**Crystals of space group I4/mmm: basal-plane phonon-limited resistivity at 300 K and basal-plane Drude plasma energy**

Calculations with r2SCAN in the unnamed code gave the basal-plane phonon-limited resistivity at 300 K and basal-plane Drude plasma energy of 13 crystals of space group I4/mmm, which are collected in this table.

```
crystal   basal-plane phonon-limited resistivity at 300 K (μΩ cm)  basal-plane Drude plasma energy (eV)
V2Al                                                           21                                   4.8
TiIr3                                                          23                                   5.0
Ti3C2N                                                         15                                   5.3
SrCu2Ge2                                                       14                                   5.3
SrPd2Ge2                                                       35                                   5.4
Zr3C2N                                                         16                                   5.4
CaCu2Ge2                                                       12                                   5.5
Hf3C2N                                                         13                                   5.9
Cu3Pt                                                           3                                   6.4
TaW2                                                            4                                   6.8
Au3Pd                                                           3                                   7.1
Cu3Ag                                                           2                                   9.0
Pt                                                              5                                  10.0
```

No crystal in the table had a basal-plane phonon-limited resistivity at 300 K above that of SrPd2Ge2, which was 35 μΩ cm, or below that of Cu3Ag, which was 2 μΩ cm. In most cases, a higher basal-plane Drude plasma energy went with a lower basal-plane phonon-limited resistivity at 300 K.

Pt and Cu3Pt went against this. With a basal-plane Drude plasma energy of 10.0 eV, Pt exceeded Cu3Pt, at 6.4 eV, yet the basal-plane phonon-limited resistivity at 300 K of Pt was 5 μΩ cm and thus higher than the 3 μΩ cm of Cu3Pt. In the comparison of SrPd2Ge2 with V2Al, the tendency was broken as well. The basal-plane Drude plasma energy of SrPd2Ge2 was higher than that of V2Al (5.4 eV against 4.8 eV), but its basal-plane phonon-limited resistivity at 300 K was higher (35 μΩ cm against 21 μΩ cm). The 3 crystals that contain germanium had a mean basal-plane phonon-limited resistivity at 300 K of 20 μΩ cm, the others one of 10 μΩ cm. The basal-plane phonon-limited resistivity at 300 K showed no steady trend down the group in the series Ti3C2N 15 μΩ cm, Zr3C2N 16 μΩ cm, Hf3C2N 13 μΩ cm. Although SrPd2Ge2 and CaCu2Ge2 were almost equal in basal-plane Drude plasma energy (5.4 eV and 5.5 eV), their basal-plane phonon-limited resistivity at 300 K was not: 35 μΩ cm for SrPd2Ge2 and 12 μΩ cm for CaCu2Ge2.